# Results for crystals that contain tellurium (elastic constant C11 and bulk modulus)

I calculated the elastic constant C11 and bulk modulus of 12 crystals that contain tellurium with PET-OMAD-S+D3(BJ), using UPET 0.3.1, and the values are collected in the table below.

```json
[
  {"crystal": "Sb2TeSeS", "structure": "R3m", "C11 (GPa)": 68.74, "bulk modulus (GPa)": 40},
  {"crystal": "Cd6TeSe3S2", "structure": "P3m1", "C11 (GPa)": 74.98, "bulk modulus (GPa)": 56},
  {"crystal": "Cd5Te2Se2S", "structure": "R3m", "C11 (GPa)": 75.15, "bulk modulus (GPa)": 52},
  {"crystal": "Al3GaTe2SeS", "structure": "P3m1", "C11 (GPa)": 79.07, "bulk modulus (GPa)": 33},
  {"crystal": "Mg5TeS4", "structure": "R3m", "C11 (GPa)": 79.38, "bulk modulus (GPa)": 54},
  {"crystal": "Zn5CdTe3Se3", "structure": "P3m1", "C11 (GPa)": 84.08, "bulk modulus (GPa)": 57},
  {"crystal": "Zn3Te2Se", "structure": "P3m1", "C11 (GPa)": 93.81, "bulk modulus (GPa)": 58},
  {"crystal": "ScAsTe2Se", "structure": "R3m", "C11 (GPa)": 96.27, "bulk modulus (GPa)": 60},
  {"crystal": "Zn5Te3Se2", "structure": "I-4m2", "C11 (GPa)": 100.49, "bulk modulus (GPa)": 58},
  {"crystal": "Zn5TeS4", "structure": "R3m", "C11 (GPa)": 118.73, "bulk modulus (GPa)": 72},
  {"crystal": "Mg5TeSe4", "structure": "I4/m", "C11 (GPa)": 131.57, "bulk modulus (GPa)": 65},
  {"crystal": "W2Mo2TeSe6S", "structure": "P3m1", "C11 (GPa)": 200.29, "bulk modulus (GPa)": 74}
]
```

As far as I can see, elastic constant C11 and bulk modulus tend to rise together here. Al3GaTe2SeS and Cd6TeSe3S2 don't fit the trend. Although Al3GaTe2SeS has the higher elastic constant C11 (79.07 GPa versus 74.98 GPa), its bulk modulus is lower: 33 GPa against 56 GPa.